We calculated band gap and lattice parameter a for 9 crystals of space group Fm-3m that contain oxygen with SCAN, running VASP. The values follow. Calculations of this kind do not establish that all of these crystals can be made. Some exist only on paper.

| crystal | band gap (eV) | a (Å) |
|---|---|---|
| Ba2CaMoO6 | 2.5 | 8.40 |
| Ba2ZrNbO6 | 0.0 | 8.32 |
| Ba2ScNbO6 | 3.1 | 8.26 |
| SrCaZr2O6 | 3.9 | 8.25 |
| Sr2TiPbO6 | 2.1 | 8.15 |
| Ba2TiSnO6 | 3.4 | 8.12 |
| NaLaTa2O6 | 0.0 | 7.98 |
| Sr2TiSnO6 | 3.5 | 7.97 |
| SrEuTi2O6 | 0.0 | 7.81 |

Knowing the lattice parameter a of a crystal here says little about its band gap. NaLaTa2O6 and Sr2TiSnO6 match in lattice parameter a (7.98 Å against 7.97 Å) but not in band gap (0.0 eV against 3.5 eV). Lattice parameter a ranges from 7.81 Å for SrEuTi2O6 to 8.40 Å for Ba2CaMoO6. Split by whether they contain barium, the crystals give mean lattice parameters a of 8.28 Å for the 4 that do and 8.03 Å for the others.